Crystals that contain carbon: minimum direct gaps

For this part of the report, 10 crystals that contain carbon were calculated with r2SCAN in VASP, and their minimum direct gaps are given in the table. All crystals had first been relaxed with PBEsol, and these structures were then used for the calculations. The mean atomic mass in the table was not a result of the calculations but followed directly from the formula of each crystal.

| crystal | minimum direct gap (eV) | mean atomic mass (u) |
|---|---|---|
| ZrSiC2 (P6_3mc) | 1.18 | 35.8 |
| HfSiC2 (P6_3mc) | 1.38 | 57.6 |
| TiSiC2 (P6_3mc) | 1.47 | 25.0 |
| Si3C7 (R3m) | 2.12 | 16.8 |
| SnCO4 (P2) | 2.29 | 32.5 |
| SiSnC2 (R3m) | 2.52 | 42.7 |
| GeSiC2 (R3m) | 3.09 | 31.2 |
| LaCO (C2/m) | 3.34 | 55.6 |
| CaCN2 (R-3m) | 4.82 | 20.0 |
| HfSiCO6 (P1) | 5.28 | 35.0 |

Sorting the crystals by mean atomic mass did not bring them into any recognisable order of minimum direct gap. At the top end, the minimum direct gap of HfSiCO6 was 5.28 eV. At the bottom end was ZrSiC2, with a minimum direct gap of 1.18 eV. For TiSiC2 1.47 eV, ZrSiC2 1.18 eV, HfSiC2 1.38 eV, where one element was exchanged for the one below it in its group, the minimum direct gap showed no steady trend. For the 3 crystals that contain oxygen, the mean minimum direct gap came to 3.64 eV, compared with 2.37 eV for all the others.